Each row is one of 10 crystals of space group R32 that contain nitrogen. The columns hold formation energy and lattice parameter a. The values come from MACE-MPA-0 calculations run in MACE 0.3.16.

| crystal | formation energy (eV/atom) | a (Å) |
|---|---|---|
| Ta2MoN3 | -0.84 | 5.08 |
| TaMo2N3 | -0.59 | 4.97 |
| Zr3Hf3C2N2 | -1.14 | 5.64 |
| Ta3CN2 | -0.78 | 5.20 |
| Ta2WN3 | -0.80 | 5.04 |
| W2MoN3 | -0.31 | 4.88 |
| CrMo2N3 | -0.37 | 4.84 |
| Sc5BN6 | -1.52 | 6.04 |
| Ta3C2N | -0.50 | 5.25 |
| TaNb2N3 | -1.09 | 5.14 |

The lattice parameter a ranges from 4.84 Å for CrMo2N3 to 6.04 Å for Sc5BN6. Where the lattice parameter a is larger, the formation energy is usually lower.

Ta3C2N and Ta2MoN3 are one exception to this. The lattice parameter a of Ta3C2N is larger (5.25 Å against 5.08 Å). Its formation energy is higher (-0.50 eV/atom against -0.84 eV/atom). For the 4 crystals that contain molybdenum, the lattice parameter a averages 4.94 Å. For all others it averages 5.38 Å.